**Calculated minimum optical phonon frequency, density and lattice parameter a for crystals of space group I-4m2 that contain arsenic**

Here are 9 crystals of space group I-4m2 that contain arsenic with their minimum optical phonon frequency, density and lattice parameter a. The values come from PBE calculations run in VASP 6.6.1.

```
crystal	min. optical phonon at Γ (cm⁻¹)	density (g/cm³)	a (Å)
In5Sb3As2	37	5.37	4.5839
AlGa2BiAs2	43	5.46	4.2283
Ga5Sb4As	45	5.27	4.3398
Al3Ga2As5	56	4.18	4.0631
Ga3SbAs2	56	5.16	4.1841
AlIn2As2N	65	5.17	4.0009
Ga3As2N	67	5.39	3.8015
AlGa2As2N	76	4.78	3.7899
Al2GaAs3	80	4.08	4.0621
```

On the whole, lattice parameter a goes down as minimum optical phonon frequency goes up: where the minimum optical phonon frequency is higher, the lattice parameter a tends to be smaller. Al2GaAs3 and Ga3As2N go against this. Al2GaAs3 has the higher minimum optical phonon frequency of the two (80 cm⁻¹ against 67 cm⁻¹), yet its lattice parameter a is larger: 4.0621 Å against 3.8015 Å.